**Crystals that contain oxygen: volume per atom, density and minimum direct gap**

For 15 crystals that contain oxygen, the table gives the volume per atom, density and minimum direct gap calculated with r2SCAN+D3(BJ) in the unnamed code. The column for mean atomic mass is derived from the formula alone.

| crystal | mean atomic mass (u) | volume per atom (Å³) | density (g/cm³) | minimum direct gap (eV) |
|---|---|---|---|---|
| LiH3CO3 (Pna2_1) | 8.7 | 9.2 | 1.6 | 5.890 |
| Al2O3 (R-3) | 20.4 | 8.8 | 3.8 | 7.021 |
| Mg2TiSiO6 (R3) | 22.1 | 9.4 | 3.9 | 3.998 |
| NaTi2HO5 (Cm) | 22.2 | 11.1 | 3.3 | 0.676 |
| Al2Ga2SiO8 (C2/m) | 26.9 | 10.0 | 4.5 | 4.539 |
| MgZnO2 (C2/m) | 30.4 | 9.4 | 5.4 | 3.238 |
| Al2Ga2SnO8 (C2/m) | 33.9 | 11.0 | 5.1 | 3.821 |
| Sr2MgMoO6 (I4/m) | 39.1 | 12.2 | 5.3 | 2.600 |
| TaVO5 (Pmn2_1) | 44.6 | 12.9 | 5.8 | 2.206 |
| ScInCdO4 (R3m) | 48.0 | 13.6 | 5.9 | 1.775 |
| LaZr2CuO6 (P4/mmm) | 48.1 | 13.6 | 5.9 | 1.588 |
| Ba2SiO4 (Pnma) | 52.4 | 15.8 | 5.5 | 5.443 |
| Sr2HfSnO6 (I4/m) | 56.8 | 13.3 | 7.1 | 5.083 |
| HfO2 (P2_1/c) | 70.2 | 11.4 | 10.2 | 4.683 |
| WO2 (R3m) | 71.9 | 11.4 | 10.5 | 1.760 |

As a rule, a higher density goes with a higher mean atomic mass in this table, though not in every case. Compared with Ba2SiO4, ScInCdO4 has the higher density (5.9 g/cm³ against 5.5 g/cm³), yet its mean atomic mass, at 48.0 u against 52.4 u, is lower. Comparing Ba2SiO4 and ScInCdO4, the heavier atoms of Ba2SiO4 would raise its density, but they take up more room (15.8 Å³ against 13.6 Å³ per atom). As density is the mean atomic mass over the volume per atom, this makes Ba2SiO4 the less dense of the two. The highest density in the table belongs to WO2 (10.5 g/cm³), the lowest to LiH3CO3 (1.6 g/cm³).